Listed below are the calculated degree of spin polarisation near the Fermi level and net spin moment per atom of 7 crystals of three elements. The calculations were done with RPBE in SIESTA 5.4.2. The geometries entering these calculations come from a prior relaxation with PBEsol.

```
crystal   structure  degree of spin polarisation (%)  net moment per atom (μB)
MnFe3Co4         Cm                             32.1                       2.2
Fe2CoNi        P2/m                             58.4                       1.8
FeNiPt2        Pmmm                             45.8                       1.1
FeNiB          Fmmm                             17.5                       0.6
CoCuAg         P3m1                             64.2                       0.5
Ta2FeRu      P4/mmm                             37.7                       0.4
V2FeRu       P4/mmm                             40.7                       0.3
```

Of all entries, CoCuAg shows the highest degree of spin polarisation near the Fermi level, at 64.2 %, while FeNiB shows the lowest degree of spin polarisation near the Fermi level, at 17.5 %. In this table, the degree of spin polarisation near the Fermi level and the net spin moment per atom show no clear relation to each other. If the table is split into the 3 crystals that contain cobalt and the others, the mean degree of spin polarisation near the Fermi level is 51.6 % for the first group and 35.4 % for the second.